Calculations with MACE-MPA-0 in MACE yield the shear modulus, maximum zone-centre phonon frequency without LO shift, elastic constant C44 and minimum optical phonon frequency for 13 crystals of four elements. These values make up the table.

| crystal | shear modulus (GPa) | max. phonon at Γ, no LO shift (cm⁻¹) | C44 (GPa) | min. optical phonon at Γ (cm⁻¹) |
|---|---|---|---|---|
| TiTa3VC5 (I4mm) | 214 | 693.92 | 181 | 91.14 |
| TiCo3Ir3Mo (P-4m2) | 142 | 252.23 | 166 | 107.70 |
| Zr2Hf2CN3 (P3m1) | 141 | 630.68 | 112 | 86.60 |
| YSc2AlN4 (R3m) | 127 | 656.04 | 126 | 118.25 |
| HfTi2NbN4 (P4/mmm) | 125 | 561.98 | 84 | 82.78 |
| Zr8Al2C3N3 (P-3m1) | 109 | 553.10 | 110 | 44.30 |
| Ba2VSbO6 (P4/mmm) | 72 | 536.14 | 80 | 83.06 |
| Ag2ReMoO6 (R-3) | 59 | 642.67 | 64 | 62.55 |
| LaYAl2O6 (P-3m1) | 35 | 839.64 | 115 | 98.59 |
| Y2PTe2O (P-3m1) | 33 | 239.98 | 47 | 66.47 |
| Zn4HgSeS4 (R3m) | 26 | 309.94 | 23 | 29.57 |
| EuAgPdAs2 (P4/nmm) | 18 | 195.79 | 17 | 37.10 |
| AlAgSeS (R3m) | 10 | 495.55 | 9 | 40.88 |

Where the shear modulus is higher, the elastic constant C44 is usually higher too. HfTi2NbN4 and LaYAl2O6 form an exception. The shear modulus of HfTi2NbN4 (125 GPa) is higher than that of LaYAl2O6 (35 GPa). Even so, the elastic constant C44 of HfTi2NbN4 (84 GPa) is lower than that of LaYAl2O6 (115 GPa).